The following 19 crystals that contain nickel are shown with formation energy, density and volume per atom. The calculations used AM05 and were run in SIESTA. The mean atomic mass comes from the chemical formula, not from the calculations.

```
crystal,structure,formation energy (eV/atom),density (g/cm³),mean atomic mass (u),volume per atom (Å³)
AlNi,R-3m,-0.415,5.84,42.84,12.18
Sr2NiMoO6,Fm-3m,-2.303,5.88,42.59,12.03
BaSrNiMoO6,F-43m,-2.293,6.34,47.56,12.45
NiSi,Pmmn,-0.597,6.44,43.39,11.19
NiSi,P2_13,-0.543,6.48,43.39,11.11
Al4Ni3Rh,P4/mmm,-0.738,6.61,48.36,12.15
Co2Ni2Si3Ge,Pm,-0.546,6.84,49.02,11.90
NiTe2,CdI2 type,-0.125,7.79,104.63,22.31
CoNiTe4,P-3m1,-0.108,7.81,104.67,22.27
CoNi3SiGe3,Pm,-0.393,7.88,60.12,12.67
NiPd3Si2Ge2,Pm,-0.485,8.25,72.42,14.58
Ni4Te3Se,P-3m1,-0.083,8.37,87.07,17.27
FeNi2,I4/mmm,-0.047,9.06,57.74,10.58
NiCu2Sn,P2_1/m,-0.044,9.44,76.12,13.39
CoNiCu,C2,0.101,9.48,60.39,10.58
InNi2,P6_3/mmc,0.022,9.57,77.40,13.43
InNi2Au,P4/mmm,-0.063,12.62,107.29,14.11
NiPt,R-3m,-0.025,16.29,126.89,12.93
NiPt,P4/mmm,-0.070,16.54,126.89,12.74
```

At 0.101 eV/atom, the formation energy of CoNiCu is the highest here. The formation energy of Sr2NiMoO6, -2.303 eV/atom, is the lowest. Most pairs of crystals follow one pattern. The one with the higher formation energy also has the higher density. One exception is AlNi against Al4Ni3Rh. AlNi has the higher formation energy (-0.415 eV/atom against -0.738 eV/atom), but its density is lower: 5.84 g/cm³ against 6.61 g/cm³.

Calculations of this kind do not show whether all of these crystals can be made. Some exist only on paper.